r2SCAN+rVV10 calculations in the unnamed plane-wave code supplied the band gaps of the 8 crystals that contain nitrogen in the following table. The mean atomic mass is fixed by the composition and is not an outcome of the calculations.

\begin{tabular}{lrr}
\hline
crystal & band gap (eV) & mean atomic mass (u) \\
\hline
Si3N4 (P6\_3/m) & 4.97 & 20 \\
BN (Fmm2) & 3.89 & 12 \\
LaTiO2N (P2\_1) & 1.53 & 47 \\
LaTiO2N (Imma) & 1.26 & 47 \\
CaZrN2 (R-3m) & 0.80 & 40 \\
CrN (R-3m) & 0.29 & 33 \\
LaN (rock salt) & 0.13 & 76 \\
GdN (rock salt) & 0.00 & 86 \\
\hline
\end{tabular}

On the whole, the band gap is smaller where the mean atomic mass is higher. A departure from this is found for LaTiO2N (P2_1) and CrN. Although the mean atomic mass of LaTiO2N (P2_1) is higher (47 u versus 33 u), its band gap is larger (1.53 eV versus 0.29 eV). Of the crystals in the table, Si3N4 has the largest band gap, at 4.97 eV, and GdN the smallest, at 0.00 eV.